For 8 crystals of space group Pm-3m that contain boron we have calculated the densities of states near the Fermi level with PBEsol, using FLEUR, and the results are collected in the following table. The mean atomic mass in the table is not a result of the calculations. It follows directly from the formula.

```
crystal  mean atomic mass (u)  DOS within 0.2 eV of the Fermi level (states/eV per atom)
MgNi3B                   42.2                                                       0.75
PrB6                     29.4                                                       1.73
LaB6                     29.1                                                       0.13
YRh3B                    81.7                                                       0.68
Ti3AlB                   36.3                                                       0.59
EuB6                     31.0                                                       0.81
CeB6                     29.3                                                       0.82
CeIr3B                  145.5                                                       1.46
```

The density of states near the Fermi level spans a range from 0.13 states/eV per atom for LaB6 up to 1.73 states/eV per atom for PrB6. The mean atomic mass and the density of states near the Fermi level do not appear to be related in any clear way for these crystals. Compare PrB6 and LaB6, whose mean atomic mass values, 29.4 u and 29.1 u, nearly coincide. The density of states near the Fermi level is 1.73 states/eV per atom for PrB6 and 0.13 states/eV per atom for LaB6, a clear difference.